This table covers 7 point defects in crystals that contain indium. For each crystal it gives the density of states near the Fermi level and distance to the site's neighbours. The values come from calculations with r2SCAN+D3(BJ), run in VASP 6.6.1.

| crystal | crystal structure | defect | DOS within 0.4 eV of the Fermi level (states/eV per atom) | mean distance to neighbours (Å) |
|---|---|---|---|---|
| In3Sb2P | P3m1 | 25% Ge | 0.205 | 2.659 |
| AlInAs2 | P-3m1 | 25% Sn | 0.288 | 3.086 |
| Al5InAs6 | P-3m1 | P-doped, cell of 36 atoms | 0.192 | 2.557 |
| GaIn2SeS3 | P3m1 | Cd-doped, cell of 28 atoms | 0.318 | 2.702 |
| GaIn5As3N3 | P31m | Sb-doped, cell of 36 atoms | 0.194 | 2.671 |
| Mg2In | P-62m | 16.7% Au | 0.331 | 3.027 |
| InBSbN | P3m1 | 25% Si, −1.2% biaxial strain in the (0001) plane | 0.150 | 1.941 |

As a rule, a higher density of states near the Fermi level goes with a larger distance to the site's neighbours in this table. In3Sb2P with 25% Ge and Sb-doped GaIn5As3N3 form an exception. In3Sb2P with 25% Ge has the higher density of states near the Fermi level of the two, with 0.205 states/eV per atom against 0.194 states/eV per atom. Its distance to the site's neighbours, however, is smaller, with 2.659 Å against 2.671 Å. Among these crystals, the density of states near the Fermi level is highest for Mg2In with 16.7% Au (0.331 states/eV per atom). It is lowest for InBSbN with 25% Si (0.150 states/eV per atom).